PBE calculations with ABINIT 10.8.3 were performed for 11 crystals of two elements, and the resulting band gaps are given in the table. The mean atomic mass column is determined by the formula of each crystal, not by the calculations.

```
crystal     structure  band gap (eV)  mean atomic mass (u)
GaSb            I-4m2            0.0                    96
BiTe3             R3m            0.0                   148
TiSi             Amm2            0.0                    38
MoAs2        fluorite            0.0                    82
GaN         rock salt            0.5                    42
K2S      antifluorite            2.4                    37
MgO           WC type            3.0                    20
CsH         rock salt            2.8                    67
Mg5Se              Cm            0.0                    33
BN               Pnma            5.7                    12
Al2O3           P-3m1            2.3                    20
```

A broad inverse correlation between mean atomic mass and band gap is observed, with a higher mean atomic mass mostly going together with a smaller band gap. An exception is provided by CsH and Mg5Se: CsH has the higher mean atomic mass (67 u against 33 u), yet its band gap is larger (2.8 eV against 0.0 eV).